### Computed density and minimum direct gap for crystals that contain silver

The 16 crystals that contain silver in the table below were calculated with r2SCAN in the unnamed plane-wave code, and for each we give the density and minimum direct gap.

```
crystal,structure,density (g/cm³),minimum direct gap (eV)
NaCdAgSiS4,I-4,3.6,2.260
Cs2AlAgCl6,Fm-3m,3.8,2.887
LiAgCl2,R-3m,4.0,3.573
GaAgSnS4,I-4,4.1,1.952
AlGaAg2S4,I-4,4.3,2.043
ScAgSe2,I-42d,4.7,2.250
AlAgSe2,I-42d,4.9,1.786
Ag2SeBr6,Fm-3m,5.0,1.538
AgSbS,Pnma,5.3,0.346
BaZrAg2Te4,Cmm2,5.6,1.774
SrZrAg2Te4,Cmm2,5.9,1.450
TlCd2AgSe4,I-42m,6.1,0.174
BaAgAs,P6_3/mmc,6.4,0.338
InAgO2,R-3m,7.2,1.505
LaTa2AgO7,I-4m2,7.4,1.879
CoAgO2,P6_3/mmc,7.6,1.311
```

Of all the entries, CoAgO2 reaches the highest density (7.6 g/cm³), while NaCdAgSiS4 has the lowest density (3.6 g/cm³). Broadly, where the density is higher, the minimum direct gap is smaller. The trend does not hold for LaTa2AgO7 and AgSbS. Although the density of LaTa2AgO7 is higher (7.4 g/cm³ versus 5.3 g/cm³), its minimum direct gap (1.879 eV) is larger than that of AgSbS (0.346 eV). The 3 crystals that contain oxygen have a mean density of 7.4 g/cm³, compared with 4.9 g/cm³ for the rest.